### A survey of crystals of space group P4mm that contain oxygen by calculated band gaps

For 9 crystals of space group P4mm that contain oxygen, the band gaps listed here were calculated with r2SCAN, using VASP. All structures had first been relaxed with rev-vdW-DF2. Mean atomic masses are taken from the formula rather than from the calculations.

| crystal | mean atomic mass (u) | band gap (eV) |
|---|---|---|
| TlAuO2 | 108.3 | 0.00 |
| SnPb3O4 | 100.5 | 1.26 |
| CdPbO2 | 87.9 | 0.68 |
| ZrTi2Pb3O9 | 63.5 | 2.02 |
| GeSn3O4 | 61.6 | 0.64 |
| ZnSn3O4 | 60.7 | 1.36 |
| MgCdSn2O4 | 54.8 | 0.90 |
| MgZnSnO3 | 42.7 | 0.60 |
| Mg2CdCuO4 | 36.1 | 0.00 |

Across these crystals, the mean atomic mass does not follow the band gap in any evident way. Splitting the table, the 3 crystals that contain lead average 1.32 eV in band gap, and the rest 0.58 eV.